Single layers that contain selenium: mean nearest-neighbour distance and energy above the bulk

Here are mean nearest-neighbour distance and energy above the bulk of 14 single layers that contain selenium. Every number comes from a PET-OMat-S+D3(BJ) calculation in UPET 0.3.1.

| crystal | mean nearest-neighbour distance (Å) | energy above the bulk (J/m²) |
|---|---|---|
| SrSbSe3 | 2.6417 | 0.270 |
| Ga3In3Te4Se2 | 2.6293 | 0.277 |
| GaIn5Te3Se3 | 2.6544 | 0.303 |
| Ga2In2Se3S | 2.5303 | 0.303 |
| In3Se2S | 2.6020 | 0.307 |
| In2SeS | 2.6014 | 0.310 |
| GeAsSe | 2.4133 | 0.316 |
| GeSn3Se4S4 | 2.5617 | 0.333 |
| SnSe2 | 2.7282 | 0.365 |
| BiSb3Te3Se3 | 2.9152 | 0.384 |
| Hf2TeSeS2 | 2.6162 | 0.401 |
| ZrSe2 | 2.6917 | 0.446 |
| Mo3TeSeS4 | 2.4451 | 0.521 |
| Mo2TeSeS2 | 2.4771 | 0.579 |

Sorted by energy above the bulk, the mean nearest-neighbour distance values are scattered without a clear pattern. For the 5 entries that contain indium, the average energy above the bulk comes to 0.300 J/m², and for the remainder to 0.402 J/m². Energy above the bulk ranges from 0.270 J/m² for SrSbSe3 to 0.579 J/m² for Mo2TeSeS2.